Here we give the mean nearest-neighbour distance and band gap for 19 crystals that contain gallium. These are calculated values, obtained with LDA in SIESTA 5.4.2. Mean atomic masses were not computed in this study but derived from the formulas.

```
crystal      structure  mean atomic mass (u)  mean nearest-neighbour distance (Å)  band gap (eV)
GaIn3Te4          I422                115.57                               2.9723            0.0
GaAuTeS            R3m                106.59                               2.3896            0.0
Ga2Ge3Te6          R3m                102.09                               2.7950            0.0
AlGa6SbAs6          Cm                 72.62                               2.4561            0.3
GaNiCu            P3m1                 63.99                               2.4349            0.0
GaAlAs2         P4/mmm                 61.64                               2.6347            0.0
GaAl3As4         P-43m                 56.29                               2.4493            1.1
AlGaIn6N8           Cm                 56.11                               2.0102            0.5
GaInN2          Pmn2_1                 53.14                               1.9813            0.6
Ga2InN3          P-3m1                 49.38                               2.1507            0.3
Ga2GeS4           R-3m                 48.62                               2.4545            0.0
Ga2PN             Ima2                 46.11                               2.0644            0.0
Ga2PN               Cm                 46.11                               2.0508            0.0
GaO               Immm                 42.86                               1.9506            1.8
MgZn2GaInO6         Pm                 39.60                               1.9501            1.1
Al2GaInO6        P-3m1                 33.45                               1.9001            2.8
Sc3GaO6             R3                 30.06                               1.9937            4.3
Al2GaN3           Immm                 27.62                               2.0197            2.6
ScAl6GaN8           P1                 24.29                               1.8897            4.0
```

There is a general trend for the mean atomic mass and the mean nearest-neighbour distance to rise together, although it does not hold for every crystal. GaAuTeS goes against the trend when set beside GaAlAs2. Its mean atomic mass is higher, 106.59 u against 61.64 u, while its mean nearest-neighbour distance is smaller, 2.3896 Å against 2.6347 Å. Of all the crystals in the table, GaIn3Te4 has the largest mean nearest-neighbour distance (2.9723 Å) and ScAl6GaN8 has the smallest mean nearest-neighbour distance (1.8897 Å).

With LDA, calculated band gaps usually come out smaller than measured values. Some of the crystals considered here exist only on paper, and calculations like these do not show which of them can be made.